### Poisson's ratio, Young's modulus and transverse speed of sound across crystals that contain magnesium

Listed are 8 crystals that contain magnesium with their Poisson's ratio, Young's modulus and transverse speed of sound, as calculated with MACE-MPA-0 in MACE 0.3.16.

| crystal | structure | Poisson's ratio | Young's modulus (GPa) | transverse speed of sound (km/s) |
|---|---|---|---|---|
| MgGeSbAs | P1 | 0.3911 | 25.71 | 1.5 |
| Mg6Sb3As | R-3m | 0.3120 | 45.88 | 2.3 |
| Mg7Ta | Fm-3m | 0.2936 | 63.39 | 2.7 |
| MgZnSn2O6 | Cm | 0.2213 | 70.98 | 2.3 |
| Mg2Zn3CdO6 | C2 | 0.3513 | 98.87 | 2.8 |
| MgZn5O6 | R3 | 0.3569 | 110.60 | 2.9 |
| Mg2GeO4 | P-3m1 | 0.2753 | 145.65 | 3.8 |
| Mg2Al3InO8 | Cm | 0.3146 | 186.36 | 4.2 |

Where the Young's modulus is higher, the transverse speed of sound is mostly higher as well. MgZnSn2O6 departs from this. Its Young's modulus is higher than that of Mg7Ta (70.98 GPa against 63.39 GPa), yet its transverse speed of sound is lower (2.3 km/s against 2.7 km/s). Averaged over the 5 crystals that contain oxygen, the Young's modulus is 122.49 GPa. For the rest it is 44.99 GPa.